### Calculated work function, mean nearest-neighbour distance, surface energy and density of states near the Fermi level for films that contain tantalum

Here are 7 films that contain tantalum. For each one we give the work function, mean nearest-neighbour distance, surface energy and density of states near the Fermi level, calculated with r2SCAN in the unnamed code.

| crystal | crystal structure | film | work function (eV) | mean nearest-neighbour distance (Å) | surface energy (J/m²) | DOS within 0.2 eV of the Fermi level (states/eV per atom) |
|---|---|---|---|---|---|---|
| HfTaNbC3(100) | Imm2 | 9.5 Å | 3.722 | 2.16 | 3.5 | 0.30 |
| Ta8Pd(100) | I4/mmm | 19.3 Å | 3.912 | 2.80 | 3.3 | 0.88 |
| TaNbC2(010) | R-3m | 9.4 Å | 3.834 | 2.16 | 3.3 | 0.33 |
| TaNb2N3(010) | Amm2 | 5.9 Å | 4.249 | 2.11 | 3.2 | 0.57 |
| Ta8Co(110) | I4/mmm | 20.3 Å | 4.863 | 2.74 | 2.7 | 0.91 |
| TaMo3N4(10-10) | P-3m1 | 12.3 Å | 4.656 | 2.14 | 2.2 | 0.43 |
| TaNb3S8(100) | Cmmm | 8.5 Å | 5.262 | 2.36 | 0.4 | 0.72 |

Crystals with a larger work function tend to have a lower surface energy. The tendency does not always hold. For Ta8Co(110) the work function is 4.863 eV, for TaMo3N4(10-10) it is 4.656 eV. The surface energy of Ta8Co(110) is 2.7 J/m², which is higher than the 2.2 J/m² of TaMo3N4(10-10). The highest surface energy belongs to HfTaNbC3(100) (3.5 J/m²). The lowest surface energy belongs to TaNb3S8(100) (0.4 J/m²).